## Data set: formation energy and static permittivity of crystals that contain scandium

This data set contains 10 crystals that contain scandium. For each, VASP 6.6.1 with PBEsol provides the calculated formation energy and static permittivity.

```
crystal     structure  formation energy (eV/atom)  static relative permittivity
LaScO3          P-6m2                     -3.2927                          16.6
ScTaGe2O8       I-4m2                     -2.4631                          16.4
ScNbGe2O8       I-4m2                     -2.4076                          18.5
ScAsO4            I-4                     -2.2091                           4.8
Sc2GaCu3O6       C2/m                     -2.0658                          13.1
ScTlS2       P6_3/mmc                     -1.4011                          27.6
Sc2AlGaS6          R3                     -1.3352                          24.3
ScAlInN3         C2/m                     -0.9919                          35.4
ScBSe3           R-3c                     -0.7615                          18.9
ScAlIn2N4         R3m                     -0.7089                          34.5
```

The data show a tendency for the formation energy to follow the static permittivity, so crystals with a higher static permittivity mostly show a higher formation energy. LaScO3 and ScAsO4 run against this tendency: LaScO3 has the higher static permittivity (16.6 against 4.8), yet its formation energy is lower (-3.2927 eV/atom against -2.2091 eV/atom). The mean formation energy is -2.4877 eV/atom among the 5 crystals that contain oxygen and -1.0397 eV/atom among the others.